Calculated mean nearest-neighbour distance and formation energy for crystals of space group Pmmm

This table collects calculated mean nearest-neighbour distance and formation energy for 17 crystals of space group Pmmm. The calculations used MACE-MPA-0 and were carried out in MACE.

```
crystal      mean nearest-neighbour distance (Å)  formation energy (eV/atom)
CsSnI2Br                                  3.2950                      -1.157
TaNb3P4                                   2.4618                      -0.565
CoNiSiGe                                  2.4419                      -0.153
Fe3Ni5Pt3Ir                               2.5628                      -0.094
Sn4TeSe2S                                 3.0000                      -0.384
ZrVSi2                                    2.6726                      -0.368
Si3GeO8                                   1.8008                      -2.507
BaSrZrPbO6                                2.2887                      -2.584
Ge3SnTe4                                  3.0208                      -0.143
Zr2TiGeO8                                 1.9835                      -2.925
ScAlIn2N4                                 2.2176                      -0.537
NiCuPdSn                                  2.6806                      -0.234
TaInB4                                    2.0316                       0.126
Mn2Fe2Ni3Pd                               2.5486                      -0.036
CoNiPt2                                   2.6558                      -0.098
Sc2ZrAs2Se2                               2.6903                      -1.233
ZrHfSiSnS8                                2.4542                      -0.783
```

Of the crystals in the table, TaInB4 has the highest formation energy, at 0.126 eV/atom, and Zr2TiGeO8 has the lowest formation energy, at -2.925 eV/atom. Knowing the mean nearest-neighbour distance of a crystal here says little about its formation energy. The 3 crystals that contain oxygen have a mean formation energy of -2.672 eV/atom, against -0.404 eV/atom for the others.

These calculations do not establish that every crystal listed can be made. Some are known only on paper.